Values of transverse speed of sound and refractive index calculated for crystals that contain hafnium

Listed below are the transverse speed of sound and refractive index of 6 crystals that contain hafnium, as calculated with PBE using the unnamed plane-wave code.

```
crystal       structure  transverse speed of sound (km/s)  long-wavelength refractive index
HfSi4GeN8            Pm                              3.60                             2.226
HfO2           fluorite                              3.22                             2.303
Hf3Si3N8            P-6                              2.64                             2.350
HfSiO4            F-43m                              2.62                             1.499
Hf5GeN8              Pm                              2.35                             2.565
HfPtSi     half-Heusler                              2.34                             3.956
```

The transverse speeds of sound and refractive indices in the table are broadly anticorrelated: crystals with a higher transverse speed of sound mostly show a lower refractive index. An exception to this trend is HfO2: its transverse speed of sound is higher than that of HfSiO4 (3.22 km/s vs 2.62 km/s), yet its refractive index is higher (2.303 vs 1.499). Hf5GeN8 and HfPtSi have nearly the same transverse speed of sound (2.35 km/s and 2.34 km/s), but their refractive indices differ clearly (2.565 and 3.956). The highest transverse speed of sound in the table is found for HfSi4GeN8, at 3.60 km/s, and the lowest for HfPtSi, at 2.34 km/s.